This table shows the elastic constant C11, elastic constant C33 and density of 13 crystals of space group P4mm that contain carbon. None of the values is measured: all were calculated in UPET with PET-MAD-S 1.6.

| crystal | C11 (GPa) | C33 (GPa) | density (g/cm³) |
|---|---|---|---|
| CsY2AsC | 69.94 | 30 | 3.79 |
| NaSr2CBr | 62.85 | 34 | 3.26 |
| BaPd2SeC | 38.91 | 60 | 7.37 |
| CsTi2PC | 101.24 | 65 | 3.70 |
| RbTi2PC | 106.01 | 67 | 3.22 |
| Na2Mg2CS | 120.01 | 74 | 2.10 |
| BaPd2CS | 48.22 | 75 | 6.96 |
| BaPd2TeC | 95.32 | 89 | 7.62 |
| Zr2Nb2CN | 270.01 | 274 | 7.16 |
| Nb2Si2CN | 349.62 | 327 | 6.40 |
| Zr3Nb3C2N4 | 375.49 | 438 | 7.45 |
| LaB5C | 377.88 | 443 | 4.92 |
| Nb2W2CN | 404.50 | 484 | 12.56 |

There is a tendency in the table for the elastic constant C11 to be higher where the elastic constant C33 is higher. The tendency is not without exceptions. Compare BaPd2CS with CsTi2PC: the elastic constant C33 of BaPd2CS, 75 GPa, is higher than the 65 GPa of CsTi2PC, and yet the elastic constant C11 of BaPd2CS, 48.22 GPa, is lower than that of CsTi2PC, 101.24 GPa.